The table below lists the band gap and mean nearest-neighbour distance of 8 crystals of space group Cm that contain selenium, all calculated with PBE in Quantum ESPRESSO.

| crystal | band gap (eV) | mean nearest-neighbour distance (Å) |
|---|---|---|
| Mg2Cd2TeSe3 | 1.000 | 2.6483 |
| Zn2CdSe2S | 0.939 | 2.4413 |
| Zn2Cd3Se3S2 | 0.826 | 2.4660 |
| ZnCdSe2 | 0.718 | 2.5363 |
| Cd8Te3Se5 | 0.405 | 2.7194 |
| Ge2Sn2Te3Se | 0.255 | 2.8724 |
| LiSbSe2 | 0.206 | 2.6545 |
| GeSnTeSe | 0.163 | 2.8068 |

As a general pattern, the mean nearest-neighbour distance tends to be smaller where the band gap is larger. Some crystals may not follow it. Not every pair follows it. Compare Mg2Cd2TeSe3 and Zn2Cd3Se3S2: the band gap of Mg2Cd2TeSe3 is 1.000 eV, that of Zn2Cd3Se3S2 is 0.826 eV, but for the mean nearest-neighbour distance we find 2.6483 Å for Mg2Cd2TeSe3 and 2.4660 Å for Zn2Cd3Se3S2, so the mean nearest-neighbour distance of Mg2Cd2TeSe3 is larger.

Band gaps calculated with PBE are usually smaller than measured ones.